For 9 crystals that contain tellurium I have put together the bulk modulus and maximum zone-centre phonon frequency without LO shift below. None of these numbers are measured. They come from r2SCAN+D3(BJ) calculations run in the unnamed plane-wave code. These calculations say nothing about whether every one of these crystals can be synthesised, and some exist only on paper.

| crystal | structure | bulk modulus (GPa) | max. phonon at Γ, no LO shift (cm⁻¹) |
|---|---|---|---|
| WTeSe | P-6m2 | 47.54 | 298 |
| Al4TeSeS2 | P3m1 | 30.85 | 471 |
| BiTeS2 | C2 | 19.94 | 314 |
| Cd4Hg2Te3Se3 | P3m1 | 46.68 | 194 |
| ScSbTeSe2 | R3m | 39.00 | 259 |
| Mg4Hg2Te3Se3 | P3m1 | 44.56 | 311 |
| InSbTeSe2 | R3m | 34.70 | 197 |
| Bi4TeSe5 | Cm | 31.35 | 177 |
| W4TeS7 | P3m1 | 60.12 | 437 |

Of the crystals in the table, W4TeS7 has the highest bulk modulus (60.12 GPa) and BiTeS2 the lowest bulk modulus (19.94 GPa). Knowing the maximum zone-centre phonon frequency without LO shift of a crystal here tells you little about its bulk modulus. Although BiTeS2 and Mg4Hg2Te3Se3 hardly differ in maximum zone-centre phonon frequency without LO shift (314 cm⁻¹, 311 cm⁻¹), they differ clearly in bulk modulus (19.94 GPa, 44.56 GPa).